# Volume per atom and density for a set of crystals that contain tellurium

The volume per atom and density shown below were computed for 20 crystals that contain tellurium using PET-MAD-S 1.6 in UPET 0.3.1.

```
crystal               volume per atom (Å³)  density (g/cm³)
K6CdTe4 (P6_3mc)                     40.13             3.23
Sn2Sb2Te5 (C2/m)                     33.82             6.10
La2ZnP2Te (P-6m2)                    33.76             4.37
Hg5Te4S (R3m)                        33.64             7.63
Hg3Te2Se (Imm2)                      33.56             7.72
Sn2PbTe3 (P-3m1)                     33.47             6.84
ZnCd3Te4 (Cm)                        33.44             5.67
NaTlTe2 (I-4m2)                      31.90             6.28
In4Te3S (Cmmm)                       31.54             5.75
Pb3TeSe2 (C2/m)                      31.48             7.97
Cd2TeS (P-4m2)                       30.04             5.31
Mg2TeSe (P3m1)                       29.88             3.54
Zn5HgTe6 (Cm)                        29.56             6.05
Pb10TeSe5S4 (Amm2)                   29.06             7.78
MoTeS6 (P4/mmm)                      28.93             2.98
InTe (CsCl type)                     28.46             7.07
Na4MgTe2Br2 (I4/mmm)                 27.14             3.61
Zn2TeSe (P-4m2)                      25.56             5.48
PtTeSe (P3m1)                        24.21             9.18
Ni6SbTe2 (I4mm)                      15.18             8.86
```

- Of all entries, PtTeSe shows the highest density and MoTeS6 the lowest.
- There is no evident connection here between the volume per atom and the density.
- It is useful to recall that density equals mean atomic mass over volume per atom. When mass is given in u and volume in Å³, a factor of 1.6605 converts the ratio to g/cm³.
- Although the volume per atom of La2ZnP2Te (33.76 Å³) is close to that of Hg3Te2Se (33.56 Å³), the density is quite different: 4.37 g/cm³ for La2ZnP2Te against 7.72 g/cm³ for Hg3Te2Se.
- For the 3 entries that contain lead, the mean density comes to 7.53 g/cm³. The other entries average 5.81 g/cm³.